For 6 point defects in crystals that contain silicon, the table gives change in volume per atom, maximum atomic spin moment, maximum gap near the Fermi level and distance to the site's neighbours. The values come from PBE calculations run in VASP.

\begin{tabular}{lrrrrrr}
\hline
crystal & crystal structure & defect & change in volume (\%) & max. spin moment of an atom (μB) & max. gap near the Fermi level (eV) & mean distance to neighbours (Å) \\
\hline
Sc2Si2O7 & C2/m & Sb-doped, cell of 33 atoms & 3.02 & 0.2 & 1.991 & 1.979 \\
TiSiO4 & I4\_1md & 16.7\% V & -0.65 & 1.0 & 0.680 & 1.935 \\
SiC & P6\_3mc & 16.7\% Sb & 18.24 & 0.4 & 0.554 & 2.390 \\
HfSiC2 & P3m1 & P-doped, cell of 32 atoms & 3.10 & 0.1 & 0.503 & 2.170 \\
SnSiO4 & Cmmm & 12.5\% N, +3\% biaxial strain in the (010) plane & 0.74 & 0.6 & 0.748 & 2.081 \\
SiO2 & P3\_221 & 11.1\% Al & 4.25 & 0.2 & 5.372 & 1.744 \\
\hline
\end{tabular}

Crystals with a larger distance to the site's neighbours mostly have a smaller maximum gap near the Fermi level. Compare Sb-doped Sc2Si2O7 with TiSiO4 with 16.7% V. Sb-doped Sc2Si2O7 has the larger distance to the site's neighbours, 1.979 Å against 1.935 Å, and still its maximum gap near the Fermi level of 1.991 eV is larger than the 0.680 eV of TiSiO4 with 16.7% V. The distance to the site's neighbours is largest for SiC with 16.7% Sb and smallest for SiO2 with 11.1% Al, at 2.390 Å and 1.744 Å respectively.